## A table of band gap and electron affinity for films with (001) faces

In the table that follows, each of 11 films with (001) faces is listed with its band gap and electron affinity, as calculated in VASP with r2SCAN. The crystal structures used here had been relaxed beforehand with another method, PBEsol.

| crystal | crystal structure | film | band gap (eV) | electron affinity (eV) |
|---|---|---|---|---|
| SiGeO4(001) | P-42_1m | 16.7 Å | 1.498 | 5.213 |
| TiGe2O6(001) | C2 | 5.8 Å | 2.829 | 4.768 |
| MnWO4(001) | P2/c | 7.5 Å | 1.316 | 4.272 |
| Hf2SO3(001) | – | 10 Å, S at the surface | 3.116 | 4.041 |
| MgWO4(001) | P2/c | 9.9 Å | 3.578 | 3.936 |
| Si3Ge2(001) | C2/m | 16.0 Å, H-capped | 1.176 | 3.687 |
| NbGaO4(001) | C2/m | 12.6 Å | 3.765 | 3.441 |
| ZrO2(001) | P2_1/c | 7.8 Å | 4.339 | 3.106 |
| SnF2(001) | P4_12_12 | 6.1 Å | 3.237 | 2.794 |
| NaBr(001) | rock salt | 11.8 Å | 5.116 | 1.579 |
| BaCl2(001) | Pnma | 14.0 Å | 5.780 | 1.171 |

If we order the crystals by band gap, the electron affinity mostly decreases along the list, so a larger band gap tends to come with a smaller electron affinity. A case that runs against it is TiGe2O6(001), whose band gap of 2.829 eV exceeds the 1.176 eV of Si3Ge2(001), while its electron affinity of 4.768 eV is larger than the value for Si3Ge2(001), 3.687 eV. The electron affinity ranges from 1.171 eV for BaCl2(001) up to 5.213 eV for SiGeO4(001).